Mean nearest-neighbour distance and layer spacing in a set of sheets that contain tungsten

For this part of the report we calculated the mean nearest-neighbour distance and layer spacing of 13 sheets that contain tungsten using SevenNet-0+D3(BJ) in SevenNet 0.13.0, and the results are collected in the table.

| crystal | form | mean nearest-neighbour distance (Å) | layer spacing (Å) |
|---|---|---|---|
| W2MoS6 | 2 layers | 2.41 | 5.99 |
| Cu2WP2Cl2 | 2 layers | 2.29 | 5.32 |
| WMoS4 | 2 layers | 2.41 | 5.93 |
| WSeS | turned 180°, S over W | 2.46 | 6.18 |
| W2MoSe3S3 | 2 layers | 2.44 | 6.19 |
| W2MoSeS5 | 2 layers | 2.42 | 6.04 |
| W2SeS3 | 2 layers | 2.42 | 6.14 |
| W3MoS8 | 2 layers | 2.41 | 6.00 |
| WMoSe4 | 2 layers | 2.53 | 6.39 |
| WMoSeS3 | 2 layers | 2.42 | 6.06 |
| WS2 | 3 layers | 2.41 | 6.03 |
| WTeS | 2 layers | 2.53 | 6.59 |
| W2Se3S | 2 layers | 2.47 | 6.34 |

The layer spacing ranges from 5.32 Å for Cu2WP2Cl2 up to 6.59 Å for WTeS. In general, the mean nearest-neighbour distance and the layer spacing go up together, although not in every case. WSeS and W2MoSe3S3 depart from this pattern. The mean nearest-neighbour distance is larger for WSeS (2.46 Å) than for W2MoSe3S3 (2.44 Å), yet the layer spacing of WSeS, at 6.18 Å, is smaller than the 6.19 Å found for W2MoSe3S3.